# Density of states near the Fermi level and maximum atomic spin moment of films with (0001) faces that contain tin

For 7 films with (0001) faces that contain tin, the density of states near the Fermi level and maximum atomic spin moment given below were obtained from PBEsol calculations carried out in VASP 6.6.1.

| crystal | crystal structure | film | DOS within 0.2 eV of the Fermi level (states/eV per atom) | max. spin moment of an atom (μB) |
|---|---|---|---|---|
| Ti3Mn3Sn2(0001) | – | 8 Å, Ti at the surface | 0.946 | 1.824 |
| Mn3Fe3Sn2(0001) | – | 8 Å, Fe at the surface | 0.958 | 2.071 |
| Fe3Sn(0001) | P6_3/mmc | 8.5 Å | 0.753 | 2.371 |
| GaFe6Sn(0001) | – | 8 Å, Ga at the surface | 0.833 | 2.481 |
| Mn3Ni3Sn2(0001) | – | 8 Å, Ni at the surface | 0.808 | 2.611 |
| CrWSn4(0001) | – | 10 Å, W at the surface | 0.705 | 2.856 |
| CrSn2(0001) | P6_422 | 5.0 Å | 0.623 | 3.511 |

Maximum atomic spin moment and density of states near the Fermi level are negatively correlated in this set: crystals whose maximum atomic spin moment is larger mostly have a lower density of states near the Fermi level. Compared with Ti3Mn3Sn2(0001), Mn3Fe3Sn2(0001) combines a larger maximum atomic spin moment (2.071 μB versus 1.824 μB) with a higher density of states near the Fermi level (0.958 states/eV per atom versus 0.946 states/eV per atom), contrary to the tendency stated above. Separating the 3 crystals that contain manganese from the others gives mean densities of states near the Fermi level of 0.904 states/eV per atom and 0.728 states/eV per atom, respectively. With 0.958 states/eV per atom, Mn3Fe3Sn2(0001) has the highest density of states near the Fermi level of all entries, whereas the density of states near the Fermi level of CrSn2(0001), 0.623 states/eV per atom, is the lowest.